For 11 films with (100) faces, the ionisation energy and band gap were calculated with HSE06@PBE using GPAW, and the results are gathered in the following table. Before these calculations were carried out, the crystal structures had been relaxed with a different method, PBE.

| crystal | crystal structure | film | ionisation energy (eV) | band gap (eV) |
|---|---|---|---|---|
| CsAuBr3(100) | I4/mmm | 15.9 Å | 6.75 | 1.7 |
| CO2(100) | P4_12_12 | 8.2 Å | 10.78 | 7.3 |
| ZrO2(100) | P4_2/nmc | 9.0 Å | 6.25 | 4.7 |
| SiO2(100) | rutile | 6.4 Å | 10.09 | 6.5 |
| Cd3TeSeS(100) | Imm2 | 4.4 Å | 5.88 | 2.3 |
| TeO3(100) | Pnma | 13.2 Å | 10.34 | 1.7 |
| YAlGaN3(100) | P2_1 | 15.3 Å | 4.61 | 3.0 |
| Al2InP3(100) | Cmc2_1 | 12.0 Å | 6.18 | 2.5 |
| Si5Ge(100) | I-4m2 | 3.9 Å, H-capped | 5.51 | 2.9 |
| SiGe4(100) | C2/m | 11.6 Å, H-capped | 4.97 | 1.5 |
| GeSnO4(100) | Pmn2_1 | 4.6 Å | 8.16 | 1.5 |

Of all the crystals listed, CO2(100) shows the highest ionisation energy (10.78 eV), while the lowest ionisation energy belongs to YAlGaN3(100) (4.61 eV). No clear relation between the ionisation energy and the band gap emerges from these results. Taken as a group, the 5 crystals that contain oxygen show a mean ionisation energy of 9.12 eV, compared with 5.65 eV for the others.